This table covers 8 crystals that contain iodine. Its columns give the effective hole mass, effective electron mass and band gap. The numbers come from BLYP+D3 calculations run in SIESTA.

```
crystal               hole mass (mₑ)  electron mass (mₑ)  band gap (eV)
Sr2I3Br (P3m1)                   0.7                0.69           4.03
Ca2I3Br (P3m1)                   0.8                0.81           3.68
CsRbMg2I3Br3 (P-6m2)             1.0                0.29           3.32
Rb2Mg2I3Br3 (P-6m2)              1.0                0.28           3.25
Cs3SnPb2I9 (P-3m1)               0.1                0.15           1.09
Cs3Sn2PbI9 (P-3m1)               0.1                0.13           0.80
Rb2Au2I3Cl3 (Fmm2)               0.2                0.15           0.34
K2Au2I3Cl3 (Fmm2)                0.1                0.15           0.31
```

The effective electron mass and the band gap tend to move together. Where the effective electron mass is larger, the band gap is usually larger too. A few crystals may not follow this. Not every crystal follows this trend. Compare K2Au2I3Cl3 with Cs3Sn2PbI9. K2Au2I3Cl3 has the larger effective electron mass of the two, 0.15 mₑ against 0.13 mₑ. Yet its band gap is smaller, 0.31 eV against 0.80 eV.

A calculation does not prove that a crystal can be made. Some of these crystals exist only on paper.